Table of lattice parameter a, density and band gap for crystals of space group P-3m1 that contain oxygen

This table lists the lattice parameter a, density and band gap of 7 crystals of space group P-3m1 that contain oxygen, as calculated with r2SCAN+D4 in the unnamed plane-wave code. The mean atomic mass is not a calculated result but follows from the formula.

| crystal | a (Å) | mean atomic mass (u) | density (g/cm³) | band gap (eV) |
|---|---|---|---|---|
| Sb2O3 | 3.7989 | 58 | 6.923 | 0.6 |
| In2O3 | 3.4174 | 56 | 7.530 | 1.3 |
| MgZnO2 | 2.9878 | 30 | 5.356 | 2.7 |
| Ca2CdO3 | 3.3765 | 40 | 4.979 | 3.1 |
| Ca2ZnO3 | 3.2758 | 32 | 4.405 | 3.8 |
| La2O3 | 3.9287 | 65 | 6.639 | 4.2 |
| Ca2MgO3 | 3.2494 | 25 | 3.469 | 4.6 |

In most cases, the crystals whose lattice parameter a is larger also have a higher mean atomic mass. Against the tendency, Ca2MgO3 has a larger lattice parameter a than MgZnO2 (3.2494 Å against 2.9878 Å) and still a mean atomic mass that is lower, 25 u against 30 u.